### Computed maximum atomic spin moment, gap between filled and empty levels and change in volume per atom for point defects in crystals that contain magnesium

Listed here are 13 point defects in crystals that contain magnesium with their maximum atomic spin moment, gap between filled and empty levels and change in volume per atom, calculated with PBEsol in VASP 6.6.1.

```
crystal     crystal structure                                          defect  max. spin moment of an atom (μB)  gap between filled and empty levels (eV)  change in volume (%)
Mg2SiGeN4                P2_1                       B-doped, cell of 32 atoms                              0.17                                     0.000                  -2.0
Mg3Te2Se                I-4m2                                        6.67% Mn                              4.20                                     1.813                  -0.7
MgMnO2                   C2/m                      Fe-doped, cell of 32 atoms                              4.35                                     0.408                  -0.6
MgCdO2                  P-4m2                      Cu-doped, cell of 32 atoms                              0.58                                     0.210                  -0.5
MgZnO2                   P3m1                                        12.5% Cu                              0.57                                     0.000                  -0.2
MgZn4S5                   R3m                                         6.67% P                              0.27                                     0.000                   0.5
MgSiN2                    R3m                                         7.14% C                              0.31                                     0.000                   0.9
MgZn3S4                    Pm                      As-doped, cell of 32 atoms                              0.28                                     0.133                   1.2
MgF2                   rutile  25% O, −2.4% biaxial strain in the (001) plane                              0.71                                     0.416                   1.5
Mg7ZnO8                  Cmmm                                        7.14% Au                              0.48                                     0.400                   3.4
Mg3ZnGe2O8               R-3m                      In-doped, cell of 28 atoms                              0.17                                     0.000                   3.7
MgAl2O4                   R3m                      Hg-doped, cell of 28 atoms                              0.22                                     0.000                   5.3
MgSiO3                   C2/m                                          25% Sb                              0.24                                     0.386                  13.7
```

The gap between filled and empty levels tends to be larger in crystals whose maximum atomic spin moment is larger. The tendency does not hold for MgZnO2 with 12.5% Cu and MgSiO3 with 25% Sb. Although the maximum atomic spin moment of MgZnO2 with 12.5% Cu is larger (0.57 μB against 0.24 μB), its gap between filled and empty levels is smaller (0.000 eV against 0.386 eV).